### Table of shear modulus, bulk modulus and Debye temperature, crystals of four elements

Calculations with SevenNet-0+D3(BJ) in SevenNet 0.13.0 gave shear modulus, bulk modulus and Debye temperature for 17 crystals of four elements. The results are listed below. The column for mean atomic mass is not a result of the calculations. It is taken from the formula.

```
crystal,shear modulus (GPa),mean atomic mass (u),bulk modulus (GPa),elastic Debye temperature (K)
Ba2ScNbO6 (Fm-3m),85.1,50.85,145.7,516.7
BaHfSO2 (P4/mmm),74.6,75.98,148.3,412.8
YScGaN3 (P3m1),73.9,40.93,207.3,525.7
SiSnPb2O8 (Cmm2),69.6,57.43,153.2,429.9
Y3Al2In3N8 (Cm),65.3,48.57,166.1,456.4
Al2GaInO6 (Cm),60.4,33.45,152.2,518.2
ScTaPb2O6 (Amm2),46.7,73.63,112.4,319.3
Li8Ge2SO7 (Pm),36.8,19.16,71.9,528.0
TaIn2SbO8 (Cm),33.1,55.03,93.0,308.8
MgZnCdO3 (Cm),30.5,41.68,115.5,343.8
Be2HgSeS2 (Imm2),29.9,60.28,62.9,293.5
In2Cd3GeO8 (Cm),24.0,54.82,113.9,268.4
Al2GaInSe6 (R3),19.3,71.23,77.7,227.5
Rb3KNi2O4 (Amm2),12.2,47.69,27.5,218.3
MgCd2HgTe4 (Pm),8.3,120.01,38.4,123.9
SbAsTe2S (R3m),6.2,96.79,39.2,115.2
CsRbPtI6 (F-43m),4.0,130.54,13.1,84.0
```

The Debye temperature is highest for Li8Ge2SO7 (528.0 K) and lowest for CsRbPtI6 (84.0 K). A higher shear modulus mostly goes with a higher Debye temperature.

Compare BaHfSO2 and Li8Ge2SO7. For BaHfSO2, the shear modulus is 74.6 GPa, for Li8Ge2SO7 it is 36.8 GPa. So the shear modulus of BaHfSO2 is higher. But the Debye temperature of BaHfSO2, 412.8 K, is lower than that of Li8Ge2SO7, 528.0 K. The mean Debye temperature is 453.9 K for the 3 crystals that contain scandium. It is 309.2 K for the rest.